Maximum atomic spin moment and density of states near the Fermi level calculated for films with (110) faces that contain nickel

For 12 films with (110) faces that contain nickel, the maximum atomic spin moment and density of states near the Fermi level were calculated with LDA using FLEUR MaX-R8.1, and the results are collected in the table. All structures used here had first been relaxed with PBEsol.

| crystal | crystal structure | film | max. spin moment of an atom (μB) | DOS within 0.2 eV of the Fermi level (states/eV per atom) |
|---|---|---|---|---|
| Ni(110) | fcc | 7.3 Å | 0.749 | 1.87 |
| Ni2Pt(110) | – | 8 Å, Pt at the surface | 0.675 | 1.79 |
| NiPt(110) | – | 8 Å, Pt at the surface | 0.665 | 1.77 |
| Ni2CuPt(110) | – | 8 Å, Cu at the surface | 0.646 | 1.59 |
| CoNiPt2(110) | – | 8 Å, Ni at the surface | 1.847 | 1.44 |
| CoNi(110) | P4/mmm | 6.9 Å | 1.818 | 1.38 |
| Fe2Ni2Ru(110) | – | 8 Å, Ru at the surface | 2.496 | 1.30 |
| FeNiPt2(110) | Pmmm | 8.6 Å | 3.010 | 1.22 |
| Fe3Ni2(110) | – | 8 Å, Fe at the surface | 2.649 | 1.21 |
| FeNi4Pt(110) | – | 8 Å, Fe at the surface | 3.002 | 1.20 |
| FeNi(110) | P4/mmm | 3.5 Å | 2.756 | 1.04 |
| VNi2RuSi4(110) | – | 8 Å, V at the surface | 1.115 | 0.59 |

In this set, the maximum atomic spin moment was largest for FeNiPt2(110), with 3.010 μB, and smallest for Ni2CuPt(110), with 0.646 μB. The maximum atomic spin moment and the density of states near the Fermi level mostly ran in opposite directions: crystals with a larger maximum atomic spin moment generally showed a lower density of states near the Fermi level.

FeNiPt2(110) did not follow this tendency. Its maximum atomic spin moment was larger than that of VNi2RuSi4(110) (3.010 μB against 1.115 μB), yet its density of states near the Fermi level was higher, at 1.22 states/eV per atom against 0.59 states/eV per atom. Likewise, Ni2CuPt(110) had a density of states near the Fermi level of 1.59 states/eV per atom while Ni(110) had one of 1.87 states/eV per atom, which was higher, even though Ni(110) had the larger maximum atomic spin moment (0.749 μB against 0.646 μB).